We have now calculated the Young's modulus and Poisson's ratio for 10 crystals of space group P4/mmm that contain antimony, using PET-OMAD-S in UPET 0.3.1, and the results are collected in the table. The mean atomic mass is not a calculated result. It follows directly from the formula.

```
crystal   mean atomic mass (u)  Young's modulus (GPa)  Poisson's ratio
In2Pt8Sb                173.82                    156            0.366
GaPt6Sb                 170.25                    150            0.379
Ba4BiSb                 146.68                     35            0.249
Sc2BiSb                 105.16                     92            0.273
SbSe3                    89.67                     63            0.358
Y2SbP                    82.64                    109            0.255
Sc2SbAs                  71.65                    107            0.265
Sr2CaSbN                 70.22                    101            0.181
SrCa2SbN                 60.71                    111            0.165
Li2MgSb                  39.99                     68            0.163
```

On the whole, the Poisson's ratio follows the mean atomic mass upward, although some crystals may not fit the trend. The trend does not hold for Ba4BiSb compared with SbSe3. With 146.68 u against 89.67 u, Ba4BiSb has the higher mean atomic mass, but its Poisson's ratio of 0.249 is lower than that of SbSe3, which is 0.358. The Poisson's ratio is highest for GaPt6Sb and lowest for Li2MgSb, with values of 0.379 and 0.163.